All entries in the table below, the gap between filled and empty levels and distance to the site's neighbours of 8 selenium-doped crystals, are results of calculations with PBEsol performed in the unnamed code.

| crystal | crystal structure | defect | gap between filled and empty levels (eV) | mean distance to neighbours (Å) |
|---|---|---|---|---|
| GeN2 | Pa-3 | Se-doped, cell of 24 atoms | 0.000 | 1.7847 |
| Sc2Ge2O7 | C2/m | Se-doped, cell of 33 atoms | 2.996 | 2.2365 |
| YVO4 | I4_1/a | Se-doped, cell of 24 atoms | 1.250 | 2.2710 |
| GaAlN2 | P3m1 | Se-doped, cell of 48 atoms | 0.000 | 2.3113 |
| Rb3Cr2Cl9 | P6_3/mmc | Se-doped, cell of 28 atoms | 0.252 | 2.3817 |
| TiO2 | Pnma | Se-doped, cell of 24 atoms | 1.422 | 2.4605 |
| AlInAsP | Pmm2 | Se-doped, cell of 32 atoms | 0.000 | 2.6395 |
| RbLaS2 | R-3m | Se-doped, cell of 28 atoms | 2.479 | 2.9928 |

Compare Se-doped Sc2Ge2O7 and Se-doped YVO4: the distance to the site's neighbours is 2.2365 Å and 2.2710 Å, nearly identical, whereas the gap between filled and empty levels is 2.996 eV and 1.250 eV. No clear connection between the distance to the site's neighbours and the gap between filled and empty levels emerges from these data.